## Table of shear modulus, minimum direct gap, density and bulk modulus: crystals of two elements

For 7 crystals of two elements we calculated the shear modulus, minimum direct gap, density and bulk modulus with PBEsol in VASP. The values are set out in the following table.

| crystal | structure | shear modulus (GPa) | minimum direct gap (eV) | density (g/cm³) | bulk modulus (GPa) |
|---|---|---|---|---|---|
| La2O3 | P-4m2 | 38.94 | 2.21 | 5.97 | 97.53 |
| Si3N4 | P6_3/m | 118.18 | 4.38 | 3.18 | 242.99 |
| PdP2 | Pa-3 | 94.03 | 0.76 | 6.05 | 161.13 |
| SiSn | P-6m2 | 36.74 | 0.18 | 4.54 | 61.53 |
| Si9Ge | Imm2 | 60.85 | 0.64 | 2.66 | 91.32 |
| LaAs | zinc blende | 2.41 | 1.33 | 4.68 | 45.09 |
| NaC | I4_1/acd | 15.69 | 3.40 | 1.65 | 30.96 |

A higher shear modulus tends to go with a higher bulk modulus, although not in every case. Compare Si9Ge with La2O3: shear modulus 60.85 GPa against 38.94 GPa, bulk modulus 91.32 GPa against 97.53 GPa. Here the higher shear modulus comes with a lower bulk modulus, contrary to the tendency. Of the crystals listed, Si3N4 has the highest shear modulus (118.18 GPa) and LaAs the lowest (2.41 GPa).